Calculated density of states near the Fermi level and change in volume per atom of point defects in crystals that contain hafnium

Using r2SCAN as implemented in VASP 6.6.1, the density of states near the Fermi level and change in volume per atom were computed for 11 point defects in crystals that contain hafnium. The table summarizes these values.

| crystal | crystal structure | defect | DOS within 0.4 eV of the Fermi level (states/eV per atom) | change in volume (%) |
|---|---|---|---|---|
| HfTi3N4 | Cmmm | 25% O | 0.362 | 1.30 |
| Hf2VC3 | P2/m | 12.5% Sc | 0.296 | −0.09 |
| HfMoN2 | P-6 | 11.1% Zr | 0.187 | 0.15 |
| Hf3Si2 | P4/mbm | Zr-doped, cell of 30 atoms | 0.623 | 0.26 |
| HfTiCN | R3m | 25% O | 0.303 | 0.35 |
| Zr3HfTiN5 | R3m | 20% C | 0.313 | 1.66 |
| Hf4CN3 | C2/m | 12.5% Zr | 0.260 | 0.65 |
| ZrHfN2 | P-6m2 | 12.5% C | 0.228 | 1.01 |
| Ca3Hf3Sn2C2 | P-4m2 | 16.7% Ta | 0.412 | −0.87 |
| Hf4InN3 | P6_3/mmc | P-doped, cell of 48 atoms | 0.235 | 1.92 |
| HfTa2C3 | I4/mmm | 20% Zr | 0.279 | 0.31 |

Sorting the crystals by change in volume per atom reveals no consistent pattern in their density of states near the Fermi level. The mean density of states near the Fermi level is 0.270 states/eV per atom among the 7 crystals that contain nitrogen and 0.402 states/eV per atom among those that do not.